### Table of density of states near the Fermi level, net spin moment per atom and Fermi velocity for crystals of space group R3m

For 7 crystals of space group R3m, density of states near the Fermi level, net spin moment per atom and Fermi velocity were computed using PBEsol in VASP 6.6.1, and the results are collected below.

| crystal | DOS within 0.2 eV of the Fermi level (states/eV per atom) | net moment per atom (μB) | mean Fermi velocity (×10⁵ m/s) |
|---|---|---|---|
| TiNi2Cu | 1.29 | 0.13 | 2.232 |
| KTiPI | 0.56 | 0.25 | 1.101 |
| CoPdTeO | 0.66 | 0.58 | 3.216 |
| CrAgTe2 | 0.19 | 0.75 | 2.882 |
| CoNi2Pd | 1.28 | 0.81 | 2.821 |
| CdFeSO | 0.70 | 0.93 | 1.889 |
| Co2NiPt | 1.06 | 1.06 | 3.250 |

Between CrAgTe2 (0.19 states/eV per atom) and TiNi2Cu (1.29 states/eV per atom) lies the whole spread of density of states near the Fermi level in this table. For these entries, Fermi velocity and density of states near the Fermi level appear unrelated. The 3 crystals that contain nickel have a mean density of states near the Fermi level of 1.21 states/eV per atom. The others average 0.53 states/eV per atom.